Survey of gap between filled and empty levels, maximum atomic spin moment and defect formation energy in point defects in crystals that contain indium

For this screening we calculated the gap between filled and empty levels, maximum atomic spin moment and defect formation energy of 7 point defects in crystals that contain indium using LDA as implemented in the unnamed code, and the results are collected in the table.

```
crystal          crystal structure                                                                    defect  gap between filled and empty levels (eV)  max. spin moment of an atom (μB)  defect formation energy (eV)
Sc2InN3                      P-3m1  N interstitial, +3% biaxial strain in the (0001) plane, cell of 25 atoms                                      0.14                               0.2                          2.51
Sc3Al3GaIn4BN12                 P3                                In vacancy (site 3 of 4), cell of 23 atoms                                      0.10                               0.6                          6.66
Al2GaInN4                      I-4                                              Ga vacancy, cell of 39 atoms                                      0.18                               0.4                          7.99
YInCdO4                        R3m                                              In vacancy, cell of 27 atoms                                      0.00                               0.4                          8.45
ScZnInO4                       R3m                                              Sc vacancy, cell of 27 atoms                                      0.00                               0.4                         12.79
AlGa2InO6                       R3                                              Al vacancy, cell of 39 atoms                                      0.00                               0.3                         12.80
AlInO3                         R3c                                              Al vacancy, cell of 39 atoms                                      0.00                               0.3                         13.12
```

Among these crystals, the Al vacancy in AlInO3 has the highest defect formation energy, at 13.12 eV, while the N interstitial in Sc2InN3 has the lowest defect formation energy, at 2.51 eV. Sorting the table by gap between filled and empty levels shows that the defect formation energy mostly goes the other way, so a larger gap between filled and empty levels tends to go with a lower defect formation energy.

An exception to this trend shows up with the Ga vacancy in Al2GaInN4 and the N interstitial in Sc2InN3. Although the Ga vacancy in Al2GaInN4 has the larger gap between filled and empty levels of the two (0.18 eV against 0.14 eV), its defect formation energy is higher, at 7.99 eV against 2.51 eV. Averaged over the 4 crystals that contain oxygen, the defect formation energy is 11.79 eV. For the others it is 5.72 eV. The energies below are for neutral defects, taking the pure elements as the source and sink of atoms.